For 10 crystals that contain nitrogen, the band gaps come from calculations with PW91 in FLEUR. The table collects them. All structures come from an earlier relaxation with PBE. The formula alone gives the mean atomic mass. No calculation was needed for it.

```json
[
  {"crystal": "GaSb3N4", "structure": "P-43m", "mean atomic mass (u)": 61, "band gap (eV)": 0.000},
  {"crystal": "ZrHfTiCN2", "structure": "Amm2", "mean atomic mass (u)": 60, "band gap (eV)": 0.000},
  {"crystal": "HfNbCN", "structure": "P3m1", "mean atomic mass (u)": 74, "band gap (eV)": 0.000},
  {"crystal": "Zr3HfN4", "structure": "P4/mmm", "mean atomic mass (u)": 64, "band gap (eV)": 0.000},
  {"crystal": "B2PN", "structure": "R3m", "mean atomic mass (u)": 17, "band gap (eV)": 0.370},
  {"crystal": "Y2GaInN4", "structure": "P-42m", "mean atomic mass (u)": 52, "band gap (eV)": 0.459},
  {"crystal": "Y2ScInN4", "structure": "Pmmm", "mean atomic mass (u)": 49, "band gap (eV)": 0.656},
  {"crystal": "YSc2InN4", "structure": "C2/m", "mean atomic mass (u)": 44, "band gap (eV)": 0.968},
  {"crystal": "InAlN2", "structure": "I-42d", "mean atomic mass (u)": 42, "band gap (eV)": 1.306},
  {"crystal": "Al3InN4", "structure": "C2/m", "mean atomic mass (u)": 31, "band gap (eV)": 2.921}
]
```

In general, a higher mean atomic mass goes with a smaller band gap. An exception to the trend: YSc2InN4 has a higher mean atomic mass than B2PN (44 u against 17 u), but a larger band gap (0.968 eV against 0.370 eV). The mean band gap is 1.262 eV for the 5 crystals that contain indium, and 0.074 eV for the others.

PW91 usually gives band gaps that are smaller than measured values.